Density of states near the Fermi level and maximum shift of a host atom of point defects in crystals that contain lanthanum

Below are 10 point defects in crystals that contain lanthanum. For each one, the table shows the density of states near the Fermi level and maximum shift of a host atom that come out of our r2SCAN calculations in the unnamed code.

```
crystal,crystal structure,defect,DOS within 0.4 eV of the Fermi level (states/eV per atom),max. shift of a host atom (Å)
La,fcc,"O interstitial, cell of 37 atoms",1.5,0.108
La4Mg3Zn,Im-3m,"La vacancy, cell of 31 atoms",1.0,0.201
La8Pt5Ir,I-4,"Ir-on-Pt antisite (site 2 of 2), cell of 28 atoms",0.8,0.096
La3Pt3Bi4,I-43d,"Pt-on-Bi antisite, cell of 40 atoms",0.7,0.155
La3AlO,Pm-3m,"Al-on-La antisite, cell of 40 atoms",0.7,0.407
La2Al2I,P6_3/mmc,"I interstitial, cell of 41 atoms",0.5,2.458
LaGa3Pd2,P6/mmm,"Ga vacancy, cell of 35 atoms",0.4,0.076
LaInO,P4/nmm,"H interstitial, cell of 25 atoms",0.4,0.265
LaYAl6,P-6m2,"Al vacancy (site 1 of 2), cell of 47 atoms",0.4,0.115
LaAs,rock salt,"As vacancy, cell of 31 atoms",0.3,0.083
```

If we scan the density of states near the Fermi level column, the O interstitial in La comes out on top and the As vacancy in LaAs ends up at the bottom. Knowing the density of states near the Fermi level of a crystal here tells us little about its maximum shift of a host atom.